Values of density of states near the Fermi level and maximum atomic spin moment for point defects in crystals that contain aluminium

The table lists 6 point defects in crystals that contain aluminium together with their density of states near the Fermi level and maximum atomic spin moment. All values were calculated with r2SCAN in VASP. The crystal structures were relaxed beforehand with PBE, a different method from the one used for these values.

```
crystal     crystal structure                                           defect  DOS within 0.4 eV of the Fermi level (states/eV per atom)  max. spin moment of an atom (μB)
Lu2Al3Fe                 R-3m                     Lu vacancy, cell of 23 atoms                                                       0.61                               2.7
BaHfAl4                 F-43m                       Ti-doped, cell of 24 atoms                                                       0.61                               0.0
Ti4Al11Ni                P4mm       Al vacancy (site 7 of 7), cell of 31 atoms                                                       0.49                               0.6
AlNi                   P4/mmm    25% Fe, −1% biaxial strain in the (001) plane                                                       0.38                               1.8
Al5CuW2                  Cmmm  25% Cr, +1.6% biaxial strain in the (110) plane                                                       0.29                               2.7
Al2Ga2AsN3               P3m1                       Fe-doped, cell of 32 atoms                                                       0.15                               3.4
```

On the whole, a larger maximum atomic spin moment goes with a lower density of states near the Fermi level in this table. A few crystals may not follow this. Not every pair fits. Compare the Lu vacancy in Lu2Al3Fe (maximum atomic spin moment 2.7 μB, density of states near the Fermi level 0.61 states/eV per atom) with the Al vacancy in Ti4Al11Ni (maximum atomic spin moment 0.6 μB, density of states near the Fermi level 0.49 states/eV per atom). The maximum atomic spin moment is larger for the Lu vacancy in Lu2Al3Fe, and yet the density of states near the Fermi level is higher.